For 9 crystals of space group P3m1, mean nearest-neighbour distance and density were calculated with PBEsol, using Quantum ESPRESSO. The results are tabulated below. The mean atomic mass column comes from the chemical formula, not from the calculations.

| crystal | mean nearest-neighbour distance (Å) | density (g/cm³) | mean atomic mass (u) |
|---|---|---|---|
| Al2InP3 | 2.39 | 3.3 | 43.62 |
| Ga4AsP3 | 2.37 | 4.5 | 55.84 |
| ZnGeAsP | 2.35 | 4.8 | 60.98 |
| Si3Sn4C | 2.42 | 4.9 | 71.39 |
| Zn3BeSe4 | 2.36 | 5.2 | 65.13 |
| Cd3TeSeS | 2.61 | 5.5 | 95.98 |
| ZnHgSeS | 2.44 | 6.6 | 94.25 |
| Hg3Se2S | 2.60 | 7.9 | 131.96 |
| NiAuPdGe | 2.52 | 12.3 | 108.68 |

In most pairs of crystals, the one with the higher mean atomic mass also has the larger mean nearest-neighbour distance. Compare ZnGeAsP and Al2InP3: mean atomic mass is 60.98 u and 43.62 u, mean nearest-neighbour distance is 2.35 Å and 2.39 Å. So ZnGeAsP has the higher mean atomic mass but the smaller mean nearest-neighbour distance. Mean nearest-neighbour distance ranges from 2.35 Å for ZnGeAsP to 2.61 Å for Cd3TeSeS.